For this exercise we took 13 crystals of space group P-62m that contain tin and calculated their volumes per atom with PBE, using VASP. The results are in the table. Unlike the other columns, the mean atomic mass needed no calculation. We worked it out from the formula.

```
crystal   volume per atom (Å³)  mean atomic mass (u)
Ge5Sn                     25.6                    80
Sn2TeO3                   31.6                    69
SnF5                      10.9                    36
Si2Sn5                    39.1                    93
SiSn5                     25.8                   104
Mg3Sn2N2                  25.1                    48
SnSe5                     23.7                    86
Si3Sn2                    31.6                    64
SnTe3                     34.0                   125
Ti2Sn                     19.2                    71
Sn5As3                    25.6                   102
Si5Sn                     17.4                    43
SnF3                      15.3                    44
```

As a rule, a larger volume per atom went along with a higher mean atomic mass in this table. The rule was a tendency, and it had exceptions. Not all crystals followed this. Compared with SnSe5, Si3Sn2 had a larger volume per atom, 31.6 Å³ against 23.7 Å³, and still a lower mean atomic mass, 64 u against 86 u. Looking down the volume per atom column, we found the largest value for Si2Sn5 (39.1 Å³) and the smallest for SnF5 (10.9 Å³).

PBE usually gives volumes slightly larger than measured ones, so the densities came out slightly too low.